Computed band gap, density and volume per atom across crystals that contain zinc

None of the values below were measured. The band gap, density and volume per atom of these 8 crystals that contain zinc were calculated with revPBE+D3(BJ) in Quantum ESPRESSO. The mean atomic mass is not a result of the calculations. It follows directly from the chemical formula.

```json
[
  {"crystal": "ZnSe2", "structure": "CdI2 type", "band gap (eV)": 0.000, "density (g/cm³)": 6.467, "mean atomic mass (u)": 74, "volume per atom (Å³)": 19.11},
  {"crystal": "MgZnO2", "structure": "R-3m", "band gap (eV)": 2.387, "density (g/cm³)": 5.285, "mean atomic mass (u)": 30, "volume per atom (Å³)": 9.56},
  {"crystal": "ZnSe2", "structure": "P6_3/mmc", "band gap (eV)": 0.000, "density (g/cm³)": 6.323, "mean atomic mass (u)": 74, "volume per atom (Å³)": 19.55},
  {"crystal": "ZnS", "structure": "P6_3mc", "band gap (eV)": 2.405, "density (g/cm³)": 4.233, "mean atomic mass (u)": 49, "volume per atom (Å³)": 19.11},
  {"crystal": "ZnSe2", "structure": "Pa-3", "band gap (eV)": 0.803, "density (g/cm³)": 6.171, "mean atomic mass (u)": 74, "volume per atom (Å³)": 20.03},
  {"crystal": "ZnCl2", "structure": "P4_2/nmc", "band gap (eV)": 3.931, "density (g/cm³)": 3.207, "mean atomic mass (u)": 45, "volume per atom (Å³)": 23.52},
  {"crystal": "ZnTe", "structure": "zinc blende", "band gap (eV)": 1.482, "density (g/cm³)": 5.775, "mean atomic mass (u)": 96, "volume per atom (Å³)": 27.74},
  {"crystal": "BaZn", "structure": "CsCl type", "band gap (eV)": 0.000, "density (g/cm³)": 5.136, "mean atomic mass (u)": 101, "volume per atom (Å³)": 32.77}
]
```

By and large, the larger the volume per atom, the higher the mean atomic mass. ZnCl2 and ZnSe2 (CdI2 type) go against this tendency. ZnCl2 has the larger volume per atom (23.52 Å³ against 19.11 Å³), yet its mean atomic mass is lower than that of ZnSe2 (CdI2 type): 45 u compared with 74 u.